Calculated surface energy, work function and maximum atomic spin moment for films that contain iron

For 8 films that contain iron we have calculated the surface energy, work function and maximum atomic spin moment with PBEsol, using GPAW, and the results are collected in the following table.

```
crystal          crystal structure    film  surface energy (J/m²)  work function (eV)  max. spin moment of an atom (μB)
FeNi4(100)                    C2/m  10.7 Å                    2.7                4.97                              2.72
FeNiB(010)                    Ima2   5.0 Å                    3.2                4.10                              2.58
MnFe2(10-10)                 P-3m1   6.8 Å                    3.2                4.19                              3.05
LiFe6Ge4(10-11)               R-3m   8.4 Å                    1.8                3.74                              1.86
MnAl2FeSn2(001)              P-4m2  17.9 Å                    1.0                4.58                              2.04
Fe2Ni(001)                    Cmcm   5.1 Å                    2.7                4.57                              2.85
LiFeAs(100)                 P4/nmm   5.6 Å                    1.4                4.03                              1.69
Fe2As(100)                  P4/nmm   7.1 Å                    1.7                4.63                              2.43
```

The maximum atomic spin moment ranges from 1.69 μB for LiFeAs(100) up to 3.05 μB for MnFe2(10-10). The table suggests that the surface energy generally follows the maximum atomic spin moment: crystals whose maximum atomic spin moment is larger mostly have a surface energy that is higher too.

The tendency does not hold for Fe2Ni(001) and FeNiB(010). With a larger maximum atomic spin moment (2.85 μB against 2.58 μB), Fe2Ni(001) still has a lower surface energy (2.7 J/m² against 3.2 J/m²). Averaging over the 3 crystals that contain nickel, we obtain a maximum atomic spin moment of 2.72 μB, whereas the rest of the table gives 2.21 μB.